Calculated maximum atomic spin moment and maximum gap near the Fermi level of 9 point defects in crystals that contain lithium (PBE, Quantum ESPRESSO). Structures were relaxed beforehand with PBEsol.

```
crystal	crystal structure	defect	max. spin moment of an atom (μB)	max. gap near the Fermi level (eV)
LiTaO3	R3c	Ru-doped, cell of 40 atoms	1.4	1.1
Li2TaSbO6	R3	Sb vacancy, cell of 39 atoms	0.8	2.0
LiIn2CuSe4	I-4	25% Ti	0.7	0.7
LiBO2	P2_1/c	B vacancy, cell of 31 atoms	0.6	4.3
LiIO3	P6_3	16.7% N	0.6	1.8
LiCl	rock salt	H interstitial, cell of 33 atoms	0.6	2.7
BaLi2MgAsPO8	P3	16.7% Hg	0.2	2.3
LiAlO2	P4_12_12	Li vacancy, cell of 31 atoms	0.1	4.7
LiNbO3	R-3	Hf-doped, cell of 40 atoms	0.1	3.9
```

At 4.7 eV, the maximum gap near the Fermi level of the Li vacancy in LiAlO2 is the largest maximum gap near the Fermi level in the table. At 0.7 eV, that of LiIn2CuSe4 with 25% Ti is the smallest maximum gap near the Fermi level. On the whole, the maximum gap near the Fermi level is smaller where the maximum atomic spin moment is larger. Compared with BaLi2MgAsPO8 with 16.7% Hg, the B vacancy in LiBO2 has the larger maximum atomic spin moment (0.6 μB against 0.2 μB), yet its maximum gap near the Fermi level of 4.3 eV is larger than the 2.3 eV of BaLi2MgAsPO8 with 16.7% Hg.